**Computed distance to the site's neighbours and change in volume per atom of selected point defects in crystals that contain silver**

The table lists the distance to the site's neighbours and change in volume per atom of 12 point defects in crystals that contain silver. All values were calculated with SevenNet-l3i5 in SevenNet.

```
crystal,crystal structure,defect,mean distance to neighbours (Å),change in volume (%)
SrGaAg2,R-3m,12.5% Ca,3.5154,-1.0
CsAg3S2,C2/m,"Cl-doped, cell of 36 atoms",3.0555,1.0
GaAgTe2,I-42d,"Pb-doped, cell of 32 atoms",3.0187,2.6
In3Ag12Au,Pmmm,8.33% Cd,3.0110,1.0
MgAg3,Cmmm,"Zn-doped, cell of 32 atoms",2.9187,-0.8
Li2AgSn,F-43m,"Au-doped, cell of 32 atoms",2.8293,-0.3
Ag4Br3Cl,Pm-3m,"Li-doped, cell of 32 atoms",2.8186,-0.6
NiAgAuPd,Cm,16.7% Cu,2.7716,-1.0
Ni3Ag3Sn2,P-4m2,16.7% Fe,2.7287,0.6
Ni7Ag,Fm-3m,14.3% Co,2.5516,0.2
GaInCuAgSe4,I-4,"Zn-doped, cell of 32 atoms",2.5077,1.0
Ag5Pb2O6,P-31m,25% As,1.9073,-3.4
```

Pb-doped GaAgTe2 has the largest change in volume per atom of the table, 2.6 %. Ag5Pb2O6 with 25% As has the smallest, -3.4 %. A crystal's distance to the site's neighbours gives no clear hint of its change in volume per atom in this set.